For 8 sheets that contain molybdenum we calculated the ionisation energy and band gap with PBE0@PBE in GPAW, and the table collects those values. The structures weren't relaxed again. They had been relaxed with rev-vdW-DF2 before.

```
crystal            form  ionisation energy (eV)  band gap (eV)
MoO3           3 layers                   9.965          3.998
CdMoTeO6   single layer                   9.327          5.327
WMoS4      single layer                   6.385          2.999
MoS2           2 layers                   6.079          2.540
WMoTe2Se2  single layer                   5.392          2.397
WMoTe4     single layer                   5.258          2.257
MoTe2          3 layers                   5.248          1.877
MoTeSe         2 layers                   4.744          1.805
```

The ionisation energy spans from 4.744 eV for MoTeSe up to 9.965 eV for MoO3. So ionisation energy and band gap tend to rise together, and a higher ionisation energy generally means a larger band gap. Against the trend, MoO3 has a higher ionisation energy than CdMoTeO6, 9.965 eV against 9.327 eV, and a band gap that is smaller, 3.998 eV against 5.327 eV.